Table of elastic constant C13, longitudinal speed of sound, transverse speed of sound and minimum optical phonon frequency for crystals of space group P3m1

Calculated elastic constant C13, longitudinal speed of sound, transverse speed of sound and minimum optical phonon frequency of 8 crystals of space group P3m1. Method PET-OMat-S, program UPET.

\begin{tabular}{lrrrr}
\hline
crystal & C13 (GPa) & longitudinal speed of sound (km/s) & transverse speed of sound (km/s) & min. optical phonon at Γ (cm⁻¹) \\
\hline
Mg3Hg3SeS5 & 34.27 & 3.86 & 1.869 & 19.6 \\
GaIn2As3 & 27.74 & 4.10 & 2.282 & 39.1 \\
GaInAsP & 27.34 & 4.55 & 2.559 & 49.7 \\
MnZn2CdO4 & 84.81 & 5.30 & 2.436 & 50.0 \\
Co3Ni4Ge4 & 91.23 & 5.21 & 2.408 & 54.4 \\
Al2RhIr & 90.74 & 4.81 & 2.315 & 68.5 \\
In3NiCu & 46.65 & 3.79 & 1.965 & 83.1 \\
HfMo2CN2 & 216.28 & 6.13 & 2.873 & 89.3 \\
\hline
\end{tabular}

- Crystals with a higher minimum optical phonon frequency mostly have a higher elastic constant C13.
- An exception is GaInAsP: its minimum optical phonon frequency is higher than that of Mg3Hg3SeS5 (49.7 cm⁻¹ against 19.6 cm⁻¹), yet its elastic constant C13 is lower (27.34 GPa against 34.27 GPa).
- The 3 crystals that contain indium have a mean elastic constant C13 of 33.91 GPa, the others 103.47 GPa.
- The highest elastic constant C13 belongs to HfMo2CN2 at 216.28 GPa, the lowest elastic constant C13 to GaInAsP at 27.34 GPa.